Band gaps of crystals that contain magnesium

Values of band gaps for 18 crystals that contain magnesium are given below. They were computed with Elk using WC. All structures had been relaxed beforehand using PBEsol. The mean atomic mass is not a calculated result. It follows from the chemical formula. Band gaps calculated with WC are usually smaller than measured ones.

| crystal | structure | mean atomic mass (u) | band gap (eV) |
|---|---|---|---|
| CaMgAsI | Pmm2 | 66.6 | 1.01 |
| MgZnTe2 | P-4m2 | 86.2 | 1.51 |
| MgPb | NiAs type | 115.8 | 0.00 |
| MgZr | CsCl type | 57.8 | 0.00 |
| MgZnCdS3 | P3m1 | 49.7 | 1.60 |
| MgZnCdTe3 | P3m1 | 97.5 | 0.92 |
| LuMg3 | Cu3Au type | 62.0 | 0.00 |
| MgZnTe2 | P3m1 | 86.2 | 1.22 |
| LiMg2 | P-62m | 18.5 | 0.00 |
| MgRu | P4/mmm | 62.7 | 0.00 |
| Mg3AsP | P3m1 | 35.8 | 1.04 |
| LiMg2 | P-6m2 | 18.5 | 0.00 |
| MgZn2O3 | I-4m2 | 33.8 | 1.39 |
| LiMg2 | P6_3/mmc | 18.5 | 0.00 |
| LiMg2 | P-3m1 | 18.5 | 0.00 |
| MgZnCdSe3 | P3m1 | 73.2 | 0.93 |
| MgTe | NiAs type | 76.0 | 0.87 |
| LiMgN | half-Heusler | 15.1 | 2.40 |

Band gap and mean atomic mass show no clear relation in this table.